## Table of calculated outward shift of the neighbours and maximum shift of a host atom for point defects in crystals that contain lithium

Listed below are 15 point defects in crystals that contain lithium together with their outward shift of the neighbours and maximum shift of a host atom. Each value is the result of a SevenNet-l3i5 calculation performed in SevenNet 0.13.0.

| crystal | crystal structure | defect | mean outward shift of neighbours (Å) | max. shift of a host atom (Å) |
|---|---|---|---|---|
| LiIO3 | P6_3 | Li vacancy, cell of 29 atoms | 0.140 | 0.44 |
| LiIn | CsCl type | In-on-Li antisite, cell of 32 atoms | 0.118 | 0.12 |
| LiTi2O4 | spinel | O vacancy, cell of 27 atoms | 0.112 | 0.28 |
| LiBeCuIr | F-43m | Li-on-Be antisite, cell of 32 atoms | 0.107 | 0.18 |
| Li4GeO4 | Cmcm | O vacancy (site 2 of 2), cell of 35 atoms | 0.101 | 0.30 |
| LiAlO2 | R-3m | Al-on-Li antisite, cell of 64 atoms | 0.096 | 0.16 |
| Li4BrCl3 | R-3m | Li vacancy (next to 6 Cl), cell of 31 atoms | 0.082 | 0.18 |
| NaLiTa2O6 | R3 | Na-on-Li antisite, cell of 40 atoms | 0.070 | 0.12 |
| LiNbO2 | P6_3/mmc | Nb vacancy, cell of 31 atoms | 0.045 | 0.16 |
| Li | hcp | Li vacancy, cell of 47 atoms | 0.008 | 0.09 |
| Li2TaNbO6 | R3 | Ta-on-Nb antisite, cell of 40 atoms | -0.014 | 0.03 |
| LiTaO3 | R3c | Ta-on-Li antisite, cell of 40 atoms | -0.030 | 0.16 |
| Li2Si | R-3m | Li vacancy (13-fold site), cell of 23 atoms | -0.038 | 0.20 |
| LiGa2Pd | Heusler | Li vacancy, cell of 31 atoms | -0.184 | 0.18 |
| LiInSe2 | I-42d | In vacancy, cell of 31 atoms | -0.285 | 4.18 |

The maximum shift of a host atom ranges from 0.03 Å for the Ta-on-Nb antisite in Li2TaNbO6 to 4.18 Å for the In vacancy in LiInSe2. Sorting the crystals by maximum shift of a host atom does not bring out any consistent trend in the outward shift of the neighbours.